For this comparison I took 9 point defects in crystals that contain arsenic and calculated their distance to the site's neighbours and change in volume per atom with LDA, using VASP 6.6.1.

```
crystal      crystal structure                      defect  mean distance to neighbours (Å)  change in volume (%)
Cd2AsBr                    R3m  Ga-doped, cell of 28 atoms                           2.3866                  -1.1
AlGa3Sb2As2               P3m1  Se-doped, cell of 32 atoms                           2.5553                  -0.8
B3SbAs2                   Imm2  Si-doped, cell of 30 atoms                           2.0382                  -0.5
AlGa5AsP5                   Pm  Zn-doped, cell of 24 atoms                           2.3310                  -0.4
Al2Ga2InAs5                R3m                      25% Si                           2.4079                   0.1
InAs               zinc blende  Sb-doped, cell of 32 atoms                           2.7511                   1.4
GaIn7As8                    Pm                    14.3% Sn                           2.6428                   1.8
AlGa2AsP2                 P3m1  Pb-doped, cell of 24 atoms                           2.6575                   3.5
LiAsO3                     R-3                      25% Zn                           2.0102                   4.7
```

The changes in volume per atom range from -1.1 % for Ga-doped Cd2AsBr up to 4.7 % for LiAsO3 with 25% Zn. Knowing the distance to the site's neighbours of a crystal in this table does not help much in guessing its change in volume per atom. The distance to the site's neighbours barely separates Si-doped B3SbAs2 (2.0382 Å) from LiAsO3 with 25% Zn (2.0102 Å). The change in volume per atom does, at -0.5 % against 4.7 %.